Calculated density of states near the Fermi level and defect formation energy for a set of oxygen interstitials

The table lists 14 oxygen interstitials. For each, the density of states near the Fermi level and defect formation energy come from PBE calculations run in Quantum ESPRESSO 7.5.

```
crystal  crystal structure                                                                      defect  DOS within 0.4 eV of the Fermi level (states/eV per atom)  defect formation energy (eV)
TaNbC2                R-3m                                            O interstitial, cell of 33 atoms                                                        0.3                         2.016
Hf2S              P6_3/mmc                                            O interstitial, cell of 25 atoms                                                        0.4                        -4.753
HfWN2                P-6m2                                            O interstitial, cell of 37 atoms                                                        0.2                         2.376
SrPt2          cubic Laves                                            O interstitial, cell of 25 atoms                                                        0.5                        -0.349
NbSiC2              P6_3mc                                            O interstitial, cell of 33 atoms                                                        0.4                        -1.352
NaAg2          cubic Laves                                            O interstitial, cell of 25 atoms                                                        0.3                        -0.732
ZnSnAsP                R3m                                            O interstitial, cell of 29 atoms                                                        0.1                        -1.597
NbC              rock salt                                            O interstitial, cell of 33 atoms                                                        0.3                         1.950
PtSn             NiAs type                                            O interstitial, cell of 33 atoms                                                        0.4                         0.152
TaMoN2                Pmm2                                            O interstitial, cell of 33 atoms                                                        0.4                         3.878
ZrAs             rock salt                                            O interstitial, cell of 33 atoms                                                        0.5                        -1.772
Zn11Cd                Pmm2                                            O interstitial, cell of 25 atoms                                                        0.3                        -1.851
Ga2PN                 P3m1  O interstitial, −4.5% biaxial strain in the (0001) plane, cell of 37 atoms                                                        0.1                        -1.262
Nb2CO                P-6m2                                            O interstitial, cell of 37 atoms                                                        0.1                        -0.722
```

Of the crystals in the table, the O interstitial in TaMoN2 has the highest defect formation energy, 3.878 eV, and the O interstitial in Hf2S the lowest defect formation energy, -4.753 eV. In this table the defect formation energy and the density of states near the Fermi level show no clear relation. The defect formation energy of the O interstitial in NaAg2 is -0.732 eV, that of the O interstitial in Nb2CO -0.722 eV, almost equal. Their densities of states near the Fermi level differ clearly, 0.3 states/eV per atom against 0.1 states/eV per atom. The 3 crystals that contain nitrogen have a mean defect formation energy of 1.664 eV. For the others the mean is -0.819 eV.